**Selected films with (110) faces that contain copper: calculated mean nearest-neighbour distance and surface energy**

Listed below are 9 films with (110) faces that contain copper with their mean nearest-neighbour distance and surface energy. All values were computed with SevenNet-l3i5 using SevenNet 0.13.0.

| crystal | crystal structure | film | mean nearest-neighbour distance (Å) | surface energy (J/m²) |
|---|---|---|---|---|
| VAlCoCu(110) | P4mm | 7.8 Å | 2.471 | 1.85 |
| Fe2CoCu(110) | Pmmm | 4.2 Å | 2.352 | 1.67 |
| TiAlCu2(110) | Heusler | 8.4 Å | 2.561 | 1.57 |
| Cu3Pt(110) | Pmmm | 4.3 Å | 2.574 | 1.45 |
| TiAlCoCu(110) | Pmm2 | 6.5 Å | 2.416 | 1.38 |
| LiBeCuIr(110) | F-43m | 5.9 Å | 2.368 | 1.33 |
| AlCu(110) | P4/mmm | 6.0 Å | 2.576 | 1.22 |
| ScCu(110) | CsCl type | 18.5 Å | 2.696 | 0.92 |
| Cu2AuSn3(110) | C2/m | 8.2 Å | 2.644 | 0.58 |

The surface energy is highest for VAlCoCu(110) and lowest for Cu2AuSn3(110), at 1.85 J/m² and 0.58 J/m² respectively. The table shows a broad inverse relation between surface energy and mean nearest-neighbour distance: a higher surface energy usually accompanies a smaller mean nearest-neighbour distance. Counter to this, TiAlCu2(110) combines a higher surface energy than LiBeCuIr(110) (1.57 J/m² against 1.33 J/m²) with a larger mean nearest-neighbour distance (2.561 Å against 2.368 Å).